**Calculated outward shift of the neighbours and maximum shift of a host atom, point defects in crystals that contain sulfur**

Runs in LAMMPS with Stillinger-Weber gave the outward shift of the neighbours and maximum shift of a host atom of the 11 point defects in crystals that contain sulfur listed in the table.

| crystal | crystal structure | defect | mean outward shift of neighbours (Å) | max. shift of a host atom (Å) |
|---|---|---|---|---|
| Zn5TeSeS3 | Imm2 | Se-on-S antisite (site 2 of 3), cell of 30 atoms | 0.1 | 0.082 |
| Cd2SeS | P-4m2 | Se-on-S antisite, +1.5% biaxial strain in the (001) plane, cell of 32 atoms | 0.1 | 0.062 |
| Cd2HgSeS2 | P3m1 | Cd vacancy (next to 1 S and 3 Se), cell of 23 atoms | 0.0 | 0.050 |
| ZnCd3SeS3 | Ima2 | S-on-Se antisite, cell of 32 atoms | -0.1 | 0.070 |
| Zn3HgSeS3 | P3m1 | S-on-Se antisite, cell of 32 atoms | -0.1 | 0.082 |
| Zn3Te2S | P3m1 | Te vacancy (site 3 of 4), cell of 35 atoms | -0.1 | 0.141 |
| ZnCdSeS | R3m | Zn-on-Cd antisite, cell of 28 atoms | -0.1 | 0.116 |
| Zn2SeS | P3m1 | Se vacancy, −3% biaxial strain in the (0001) plane, cell of 35 atoms | -0.3 | 0.434 |
| Zn2CdS3 | P3m1 | Zn vacancy (site 1 of 4), cell of 35 atoms | -0.3 | 0.337 |
| Zn5Se2S3 | Cm | Zn vacancy (site 5 of 5), cell of 29 atoms | -0.3 | 0.338 |
| Cd4Hg2Se5S | Cm | Cd vacancy (site 1 of 4), cell of 35 atoms | -0.5 | 0.588 |

The largest maximum shift of a host atom in the table was found for the Cd vacancy in Cd4Hg2Se5S, at 0.588 Å. The smallest maximum shift of a host atom was that of the Cd vacancy in Cd2HgSeS2, at 0.050 Å. The table showed a tendency for the outward shift of the neighbours to be smaller in crystals whose maximum shift of a host atom was larger. The Se-on-S antisite in Zn5TeSeS3 and the Cd vacancy in Cd2HgSeS2 were one exception. Although the Se-on-S antisite in Zn5TeSeS3 had the larger maximum shift of a host atom (0.082 Å, against 0.050 Å for the Cd vacancy in Cd2HgSeS2), its outward shift of the neighbours of 0.1 Å was larger than the 0.0 Å of the Cd vacancy in Cd2HgSeS2.